Crystals of space group R3m: calculated elastic constant C44, elastic constant C13, estimated Vickers hardness and density

Table 1 lists the elastic constant C44, elastic constant C13, estimated Vickers hardness and density of 18 crystals of space group R3m. I calculated all values with MACE-MPA-0 in MACE.

\begin{tabular}{lrrrr}
\hline
crystal & C44 (GPa) & C13 (GPa) & estimated Vickers hardness (GPa) & density (g/cm³) \\
\hline
B5As2P3 & 83.49 & 85 & 14.1 & 3.924 \\
GeSnC3 & 54.59 & 100 & 7.9 & 5.961 \\
Si13Ge & 42.12 & 41 & 7.3 & 2.519 \\
SiGe9 & 38.16 & 38 & 6.5 & 4.915 \\
Ga7As3P4 & 35.80 & 42 & 6.0 & 4.505 \\
Si9Sn & 33.67 & 45 & 6.0 & 2.825 \\
Al2Ga5As5P2 & 32.97 & 43 & 5.7 & 4.370 \\
Ge9Sn & 31.01 & 39 & 5.3 & 5.240 \\
GaInP2 & 30.65 & 42 & 5.1 & 4.285 \\
Ge2SnC & 29.75 & 57 & 5.0 & 5.868 \\
Ga4InAs5 & 23.47 & 31 & 4.1 & 5.131 \\
Al6InSb5P2 & 21.68 & 38 & 3.7 & 4.057 \\
Ga2InB2Sb5 & 22.05 & 41 & 3.4 & 5.622 \\
GaInSbAs & 19.08 & 26 & 3.4 & 5.244 \\
Ga3In2Sb5 & 18.45 & 26 & 3.2 & 5.385 \\
GaInSb2 & 18.14 & 25 & 3.2 & 5.391 \\
Ga2In3Sb4As & 16.83 & 25 & 3.0 & 5.365 \\
In7Sb3P4 & 16.22 & 33 & 2.9 & 5.037 \\
\hline
\end{tabular}

The estimated Vickers hardness and the elastic constant C44 broadly go together in this table. A higher estimated Vickers hardness usually comes with a higher elastic constant C44. I find a departure from this tendency in Al6InSb5P2 and Ga2InB2Sb5. The estimated Vickers hardness is 3.7 GPa for Al6InSb5P2 and 3.4 GPa for Ga2InB2Sb5, so it is higher for Al6InSb5P2, yet the elastic constant C44 of Al6InSb5P2, 21.68 GPa, is lower than the 22.05 GPa of Ga2InB2Sb5. At 14.1 GPa, the estimated Vickers hardness of B5As2P3 is the highest in the table. The lowest estimated Vickers hardness, 2.9 GPa, belongs to In7Sb3P4.